**Density of states near the Fermi level and lattice parameter a of crystals of the NiAs type**

This entry collects calculated values of the density of states near the Fermi level and lattice parameter a for 15 crystals of the NiAs type. All calculations were carried out in Quantum ESPRESSO 7.5 at the LDA level.

| crystal | DOS within 0.2 eV of the Fermi level (states/eV per atom) | a (Å) |
|---|---|---|
| AuSn | 0.32 | 4.2911 |
| ZrSe | 0.36 | 3.4538 |
| AlAg | 0.33 | 2.8988 |
| LiAu | 0.24 | 3.8372 |
| BP | 0.27 | 3.0177 |
| AlAs | 0.20 | 3.7131 |
| ZrN | 0.26 | 3.1438 |
| MoAs | 0.50 | 3.2864 |
| AlRh | 0.64 | 2.8269 |
| ZrS | 0.39 | 3.3362 |
| RhAs | 0.57 | 3.6571 |
| PdS | 0.49 | 3.5699 |
| PtSn | 0.36 | 4.0883 |
| GaSi | 0.42 | 3.7839 |
| GaP | 0.36 | 3.5325 |

Within this table, the lattice parameter a and the density of states near the Fermi level show no clear relation to each other. AlAs and RhAs have nearly the same lattice parameter a, 3.7131 Å and 3.6571 Å, yet differ clearly in density of states near the Fermi level, with 0.20 states/eV per atom against 0.57 states/eV per atom. Of all entries, the lattice parameter a is largest for AuSn and smallest for AlRh, the values being 4.2911 Å and 2.8269 Å respectively.